# The mean nearest-neighbour distance and surface energy of films with (0001) faces that contain aluminium, as calculated

All values in the table come from PBEsol calculations in VASP 6.6.1, and they cover the mean nearest-neighbour distance and surface energy of 12 films with (0001) faces that contain aluminium.

```
crystal        crystal structure    film  mean nearest-neighbour distance (Å)  surface energy (J/m²)
YAl3(0001)              P6_3/mmc   9.1 Å                               2.8344                  1.387
LuAl3(0001)             P6_3/mmc   9.2 Å                               2.8255                  1.381
Al(0001)                P6_3/mmc  11.8 Å                               2.8236                  0.983
AlInTe3(0001)                R-3  19.5 Å                               2.7985                  0.115
AlRh3(0001)             P6_3/mmc   4.3 Å                               2.5854                  2.171
AlMoSi(0001)              P3_212  11.0 Å                               2.5524                  2.313
Al3Cu2(0001)               P-3m1   5.0 Å                               2.4949                  1.313
Al3Ni2(0001)               P-3m1   9.7 Å                               2.4031                  1.841
Al2S3(0001)                 R-3c   8.2 Å                               2.3606                  0.139
AlGaO3(0001)                 R-3  17.7 Å                               1.8683                  1.121
AlCoO3(0001)                 R-3  12.9 Å                               1.8300                  1.641
Al2O3(0001)                 R-3c   4.3 Å                               1.7427                  1.930
```

No clear link shows up between the surface energy and the mean nearest-neighbour distance in this set. In terms of surface energy, the range runs from 0.115 J/m² for AlInTe3(0001) up to 2.313 J/m² for AlMoSi(0001).